**A table of mean nearest-neighbour distance and density for crystals that contain aluminium**

The mean nearest-neighbour distance and density shown below were not measured but calculated, with PBE in VASP 6.6.1, for 10 crystals that contain aluminium. One column needs no calculation at all: the mean atomic mass comes straight from the formula of each crystal.

```json
[
  {"crystal": "Al2O3 (R-3m)", "mean atomic mass (u)": 20.4, "mean nearest-neighbour distance (Å)": 1.69, "density (g/cm³)": 1.4},
  {"crystal": "AlGaCu2O4 (P2/m)", "mean atomic mass (u)": 36.0, "mean nearest-neighbour distance (Å)": 1.90, "density (g/cm³)": 5.5},
  {"crystal": "AlMoN2 (P6_3/mmc)", "mean atomic mass (u)": 37.7, "mean nearest-neighbour distance (Å)": 2.10, "density (g/cm³)": 6.6},
  {"crystal": "Al8CoNi7 (Pmmm)", "mean atomic mass (u)": 42.9, "mean nearest-neighbour distance (Å)": 2.50, "density (g/cm³)": 5.9},
  {"crystal": "AlCu (Pmmn)", "mean atomic mass (u)": 45.3, "mean nearest-neighbour distance (Å)": 2.53, "density (g/cm³)": 5.5},
  {"crystal": "NaCaAlAs2 (Pmmm)", "mean atomic mass (u)": 48.0, "mean nearest-neighbour distance (Å)": 2.78, "density (g/cm³)": 2.7},
  {"crystal": "Al2Mo (antifluorite)", "mean atomic mass (u)": 50.0, "mean nearest-neighbour distance (Å)": 2.64, "density (g/cm³)": 4.4},
  {"crystal": "Al2Co2Ag (I4/mmm)", "mean atomic mass (u)": 55.9, "mean nearest-neighbour distance (Å)": 2.53, "density (g/cm³)": 6.8},
  {"crystal": "AlGaIn2AsP3 (Pm)", "mean atomic mass (u)": 61.8, "mean nearest-neighbour distance (Å)": 2.46, "density (g/cm³)": 4.2},
  {"crystal": "CaAlAgAs2 (Pmmm)", "mean atomic mass (u)": 65.0, "mean nearest-neighbour distance (Å)": 2.73, "density (g/cm³)": 3.9}
]
```

Reading down the column, we find that the mean nearest-neighbour distance is largest for NaCaAlAs2, at 2.78 Å, and smallest for Al2O3, at 1.69 Å. As a rule of thumb for this table, a larger mean nearest-neighbour distance mostly comes with a higher mean atomic mass, even if not every pair of crystals follows it. Not every pair follows the trend, however. NaCaAlAs2 has a larger mean nearest-neighbour distance than AlGaIn2AsP3, with 2.78 Å compared with 2.46 Å, but its mean atomic mass of 48.0 u is lower than the 61.8 u of AlGaIn2AsP3. The mean nearest-neighbour distance of Al8CoNi7 (2.50 Å) is almost equal to that of AlGaIn2AsP3 (2.46 Å), and yet their values of mean atomic mass are clearly apart: 42.9 u for Al8CoNi7 and 61.8 u for AlGaIn2AsP3.